Results for crystals of space group P6/mmm: c-axis Drude plasma energy, electron–phonon coupling constant, phonon-limited resistivity at 300 K and c-axis product of resistivity and mean free path

Below are 12 crystals of space group P6/mmm with their c-axis Drude plasma energy, electron–phonon coupling constant, phonon-limited resistivity at 300 K and c-axis product of resistivity and mean free path, each calculated with PBEsol using the unnamed plane-wave code.

| crystal | c-axis Drude plasma energy (eV) | electron–phonon coupling λ | resistivity from phonons at 300 K (μΩ cm) | c-axis product of resistivity and mean free path (×10⁻¹⁶ Ω m²) |
|---|---|---|---|---|
| KAu2 | 2.054 | 0.269 | 12.2 | 97.785 |
| SrGa2 | 2.853 | 0.380 | 30.6 | 33.201 |
| LaZn5 | 4.747 | 0.481 | 29.8 | 12.637 |
| YB2 | 4.798 | 0.381 | 12.9 | 14.258 |
| SrPd5 | 5.436 | 0.352 | 18.8 | 6.981 |
| LuB2 | 5.685 | 0.356 | 9.5 | 11.439 |
| Cu2W | 5.859 | 0.451 | 26.0 | 6.896 |
| TiCu2 | 6.140 | 0.516 | 22.6 | 6.208 |
| Ni3AuSn2 | 6.175 | 0.165 | 10.2 | 9.374 |
| CoSn | 7.007 | 0.169 | 10.0 | 5.633 |
| LaRh3B2 | 7.641 | 0.751 | 28.8 | 5.094 |
| SrAg5 | 8.026 | 0.241 | 7.2 | 8.048 |

The c-axis product of resistivity and mean free path ranges from 5.094 ×10⁻¹⁶ Ω m² for LaRh3B2 to 97.785 ×10⁻¹⁶ Ω m² for KAu2. Crystals with a higher c-axis Drude plasma energy tend to have a smaller c-axis product of resistivity and mean free path, though not in every case. One exception involves SrAg5 and TiCu2. The c-axis Drude plasma energy of SrAg5 (8.026 eV) exceeds that of TiCu2 (6.140 eV), while its c-axis product of resistivity and mean free path (8.048 ×10⁻¹⁶ Ω m²) is larger than that of TiCu2 (6.208 ×10⁻¹⁶ Ω m²). Likewise, Ni3AuSn2 has a higher c-axis Drude plasma energy than SrPd5 (6.175 eV against 5.436 eV) and still a larger c-axis product of resistivity and mean free path (9.374 ×10⁻¹⁶ Ω m² against 6.981 ×10⁻¹⁶ Ω m²).